# Crystals of three elements: calculated isotopically pure lattice thermal conductivity at 300 K and density

Table 1 lists the isotopically pure lattice thermal conductivity at 300 K and density of 6 crystals of three elements. I calculated all values with PBEsol in the unnamed plane-wave code.

| crystal | structure | lattice thermal conductivity at 300 K, single isotopes (W/(m K)) | density (g/cm³) |
|---|---|---|---|
| Al3InP4 | Pmm2 | 27 | 3.1 |
| Al2In3As5 | I-4m2 | 13 | 5.0 |
| Si3SnO8 | Cmmm | 24 | 5.2 |
| NbInO4 | C2/m | 6 | 5.3 |
| Cd5Se4S | R3m | 7 | 5.5 |
| CaWO4 | I4_1/a | 2 | 6.2 |

- Of the crystals in the table, CaWO4 has the highest density, 6.2 g/cm³, and Al3InP4 has the lowest, 3.1 g/cm³.
- Crystals with a higher density tend to have a lower isotopically pure lattice thermal conductivity at 300 K, although the trend is not strict.
- An exception is Si3SnO8: its density of 5.2 g/cm³ is higher than that of Al2In3As5 (5.0 g/cm³), but its isotopically pure lattice thermal conductivity at 300 K is higher, 24 W/(m K) compared with 13 W/(m K).
- The 3 crystals that contain indium have a mean density of 4.5 g/cm³, compared with 5.6 g/cm³ for the remaining ones.